Point defects in crystals that contain tellurium: gap between filled and empty levels and maximum atomic spin moment

The gap between filled and empty levels and maximum atomic spin moment below were calculated for 9 point defects in crystals that contain tellurium with HSE06, using VASP 6.6.1. The structures used here were relaxed with r2SCAN in advance.

```
crystal,crystal structure,defect,gap between filled and empty levels (eV),max. spin moment of an atom (μB)
MgCd2Te2Se,P3m1,"Bi-doped, cell of 24 atoms",0.5,0.32
Mg3Te2Se,I-4m2,6.67% Mn,2.9,4.49
GaAgTe2,I-42d,"Sn-doped, cell of 32 atoms",0.0,0.10
MgZn2Te3,P3m1,"Sb-doped, cell of 24 atoms",0.1,0.31
Zn4Hg2TeSe5,P3m1,16.7% Tl,0.1,0.18
Tl2HgSiTe4,I-42m,"H interstitial, cell of 33 atoms",0.4,0.33
PtTe2,–,"7.14% P, sheet",0.5,0.22
K2Te,antifluorite,"Sb-doped, cell of 24 atoms",0.9,0.32
ZnTe,wurtzite,"Hf-doped, cell of 36 atoms",0.4,1.10
```

Maximum atomic spin moment ranges from 0.10 μB for Sn-doped GaAgTe2 to 4.49 μB for Mg3Te2Se with 6.67% Mn. Crystals with a larger gap between filled and empty levels mostly have a larger maximum atomic spin moment as well. Sb-doped K2Te and Hf-doped ZnTe break the pattern. The gap between filled and empty levels of Sb-doped K2Te is larger (0.9 eV against 0.4 eV), but its maximum atomic spin moment is smaller (0.32 μB against 1.10 μB). The 3 crystals that contain magnesium have a mean maximum atomic spin moment of 1.71 μB. The others average 0.38 μB.